**Table of crystals of space group P4/mmm that contain sulfur with density, density of states near the Fermi level and lattice parameter a**

Below are 8 crystals of space group P4/mmm that contain sulfur. Their density, density of states near the Fermi level and lattice parameter a were calculated with PBEsol. The program was SIESTA. The mean atomic mass was not calculated. It is taken from the formula.

| crystal | mean atomic mass (u) | density (g/cm³) | DOS within 0.2 eV of the Fermi level (states/eV per atom) | a (Å) |
|---|---|---|---|---|
| Cd2Hg2SO3 | 88.3 | 9.6 | 0.097 | 3.552 |
| HgPbSeS | 129.7 | 8.8 | 0.232 | 4.073 |
| RuPbSO2 | 74.5 | 8.3 | 0.688 | 3.932 |
| CdPbSeS | 107.7 | 7.3 | 0.142 | 4.079 |
| ZnPbSeS | 95.9 | 7.0 | 0.193 | 3.980 |
| BaRuSO2 | 60.5 | 6.4 | 0.755 | 4.101 |
| Zn4P2S | 50.8 | 4.9 | 0.264 | 4.951 |
| SrTi2SnS6 | 49.4 | 3.9 | 0.309 | 4.711 |

- Compare the density with the lattice parameter a. Where the density is higher, the lattice parameter a tends to be smaller.
- Compare HgPbSeS with RuPbSO2. HgPbSeS has a density of 8.8 g/cm³, RuPbSO2 one of 8.3 g/cm³. Still, HgPbSeS has a larger lattice parameter a, with 4.073 Å against 3.932 Å.
- The lattice parameter a has no steady trend in the series ZnPbSeS 3.980 Å, CdPbSeS 4.079 Å, HgPbSeS 4.073 Å. Here one element is replaced by heavier members of its group.
- The lattice parameter a ranges from 3.552 Å for Cd2Hg2SO3 to 4.951 Å for Zn4P2S.